### A worked example: mean nearest-neighbour distance and Fermi velocity in crystals that contain aluminium

We calculated the mean nearest-neighbour distance and Fermi velocity of 8 crystals that contain aluminium with r2SCAN+SOC, running the calculations in the unnamed code. The table gathers the results. Unlike the other values, the mean atomic mass is simply worked out from the formula of each crystal.

| crystal | structure | mean atomic mass (u) | mean nearest-neighbour distance (Å) | mean Fermi velocity (×10⁵ m/s) |
|---|---|---|---|---|
| Ti2AlC | R-3m | 33.68 | 2.3018 | 4.53 |
| ZnAlC | half-Heusler | 34.79 | 2.2783 | 7.21 |
| V2AlC | R-3m | 35.22 | 2.1975 | 2.48 |
| AlNi | CsCl type | 42.84 | 2.4798 | 7.44 |
| AlCu | CsCl type | 45.26 | 2.5601 | 9.12 |
| Ti2AlMo | P4/mmm | 54.67 | 2.7297 | 3.77 |
| Ti2AlAg | P3m1 | 57.65 | 2.7755 | 2.86 |
| SrAlGe | P-6m2 | 62.41 | 2.8019 | 6.17 |

Of all the crystals listed, AlCu has the highest Fermi velocity and V2AlC the lowest Fermi velocity, with 9.12 ×10⁵ m/s and 2.48 ×10⁵ m/s. Plotting Fermi velocity against mean atomic mass for these crystals would give no clear trend.

Group the crystals by whether they contain titanium. The 3 that do have a mean Fermi velocity of 3.72 ×10⁵ m/s, the others one of 6.48 ×10⁵ m/s. ZnAlC and V2AlC have nearly the same mean atomic mass, 34.79 u and 35.22 u, but clearly different Fermi velocity: 7.21 ×10⁵ m/s against 2.48 ×10⁵ m/s.